## Outward shift of the neighbours, gap between filled and empty levels and maximum atomic spin moment of aluminium vacancies

Values of outward shift of the neighbours, gap between filled and empty levels and maximum atomic spin moment for 13 aluminium vacancies. They were calculated in the unnamed code with PBE.

| crystal | crystal structure | defect | mean outward shift of neighbours (Å) | gap between filled and empty levels (eV) | max. spin moment of an atom (μB) |
|---|---|---|---|---|---|
| Al3In2Sb5 | R3m | Al vacancy (site 3 of 3), cell of 29 atoms | -0.305 | 0.00 | 0.077 |
| AlCuSiSe4 | I-4 | Al vacancy, cell of 34 atoms | -0.397 | 0.00 | 0.097 |
| Al5AsP4 | R3m | Al vacancy (site 3 of 5), cell of 69 atoms | 0.015 | 0.05 | 0.264 |
| TaNbAl2O8 | Pnc2 | Al vacancy (site 2 of 2), cell of 47 atoms | 0.178 | 0.00 | 0.323 |
| Sc2AlGaO6 | R3 | Al vacancy, cell of 39 atoms | 0.253 | 0.04 | 0.349 |
| Al3InO6 | R3 | Al vacancy (site 1 of 3), cell of 39 atoms | 0.222 | 0.00 | 0.359 |
| ScAlMgO4 | R3m | Al vacancy, cell of 27 atoms | 0.204 | 0.00 | 0.428 |
| AlGaGeO5 | Pc | Al vacancy (5-fold site), cell of 31 atoms | 0.148 | 0.08 | 0.469 |
| AlGaIn2N4 | Pm | Al vacancy, cell of 31 atoms | 0.331 | 0.18 | 0.478 |
| AlGa3O6 | Cm | Al vacancy, cell of 39 atoms | 0.254 | 0.05 | 0.480 |
| AlGa2N3 | P6_3mc | Al vacancy, cell of 47 atoms | 0.246 | 0.06 | 0.518 |
| Al2GaInO6 | Cm | Al vacancy (6-fold site), cell of 29 atoms | 0.313 | 0.14 | 0.537 |
| AlFe2BiO6 | R3 | Al vacancy, cell of 39 atoms | 0.294 | 0.36 | 3.498 |

The gap between filled and empty levels follows the maximum atomic spin moment in most cases. A larger maximum atomic spin moment tends to mean a larger gap between filled and empty levels. The Al vacancy in ScAlMgO4 goes against this: its maximum atomic spin moment is larger than that of the Al vacancy in Al5AsP4 (0.428 μB against 0.264 μB), yet its gap between filled and empty levels is smaller (0.00 eV against 0.05 eV). The Al vacancy in AlGa3O6 and the Al vacancy in AlGaGeO5 do not follow the trend either. The maximum atomic spin moment of the Al vacancy in AlGa3O6 (0.480 μB) is larger than that of the Al vacancy in AlGaGeO5 (0.469 μB), but the gap between filled and empty levels of the Al vacancy in AlGa3O6 (0.05 eV) is smaller than the gap between filled and empty levels of the Al vacancy in AlGaGeO5 (0.08 eV).